# Effective electron mass and effective hole mass of crystals that contain indium

Values: effective electron mass and effective hole mass of 9 crystals that contain indium, obtained from mBJ calculations run in VASP. Each structure was first relaxed with PBEsol. Mean atomic mass comes from the formula, not from the calculations.

| crystal | electron mass (mₑ) | mean atomic mass (u) | hole mass (mₑ) |
|---|---|---|---|
| ScAl2InO6 (Cm) | 0.5 | 31.0 | 4.32 |
| ScInO3 (R32) | 0.5 | 41.6 | 1.63 |
| Al2GaInO6 (P-3m1) | 0.4 | 33.5 | 1.70 |
| AlInO3 (R3c) | 0.4 | 38.0 | 3.11 |
| AlGaIn2O6 (R3) | 0.3 | 42.2 | 2.13 |
| LiInTe2 (R3m) | 0.1 | 94.2 | 0.55 |
| In2Cu2SeS3 (C2) | 0.1 | 66.5 | 0.47 |
| AlIn2AsP2 (I-4m2) | 0.1 | 65.6 | 0.27 |
| In4SbP3 (P-43m) | 0.1 | 84.2 | 0.19 |

Broadly, mean atomic mass and effective hole mass run opposite, so a higher mean atomic mass usually means a smaller effective hole mass. LiInTe2 goes against this: its mean atomic mass is higher than that of AlIn2AsP2 (94.2 u against 65.6 u), yet its effective hole mass is larger (0.55 mₑ against 0.27 mₑ). Mean effective hole mass: 2.58 mₑ for the 5 crystals that contain oxygen, 0.37 mₑ for the rest.